We calculated the minimum direct gap, mean nearest-neighbour distance and density of 10 crystals of space group P3m1 with LDA, using GPAW. The results are collected in the table. The mean atomic mass in the table is not a result of the calculations. It follows directly from the formula.

| crystal | minimum direct gap (eV) | mean atomic mass (u) | mean nearest-neighbour distance (Å) | density (g/cm³) |
|---|---|---|---|---|
| InAlSb2 | 0.524 | 96.33 | 2.677 | 5.222 |
| GaInSe2 | 0.289 | 85.62 | 2.531 | 5.594 |
| Zn5HgSe6 | 0.284 | 83.44 | 2.419 | 6.177 |
| MgCd2Se3 | 0.902 | 81.01 | 2.570 | 5.093 |
| SrGaGeH | 0.425 | 57.75 | 2.112 | 5.314 |
| MgCd2S3 | 1.452 | 57.55 | 2.454 | 4.137 |
| BaAlSiH | 1.203 | 48.35 | 2.128 | 4.036 |
| Zn3BeSeS3 | 2.435 | 47.54 | 2.227 | 4.381 |
| AlGa3P4 | 1.420 | 45.01 | 2.351 | 3.723 |
| Al2GaP3 | 2.059 | 36.10 | 2.352 | 2.984 |

The highest density in the table belongs to Zn5HgSe6, at 6.177 g/cm³. The lowest belongs to Al2GaP3, at 2.984 g/cm³. There is a tendency for the density to be higher when the mean atomic mass is higher.

The tendency does not hold for InAlSb2 and Zn5HgSe6. With 96.33 u against 83.44 u, InAlSb2 has the higher mean atomic mass, but with 5.222 g/cm³ against 6.177 g/cm³, its density is lower. InAlSb2 is less dense than Zn5HgSe6 even though its atoms are heavier. The reason is that they take up more room, with a volume per atom of 30.630 Å³ against 22.432 Å³, and density is the mean atomic mass divided by the volume per atom. The 4 crystals that contain aluminium have a mean density of 3.991 g/cm³. For the others, the mean is 5.116 g/cm³.

Volumes from LDA are usually a little smaller than measured ones, which makes the densities slightly too high. Keep in mind that such calculations cannot tell us whether every one of these crystals can actually be made. Some are known only on paper.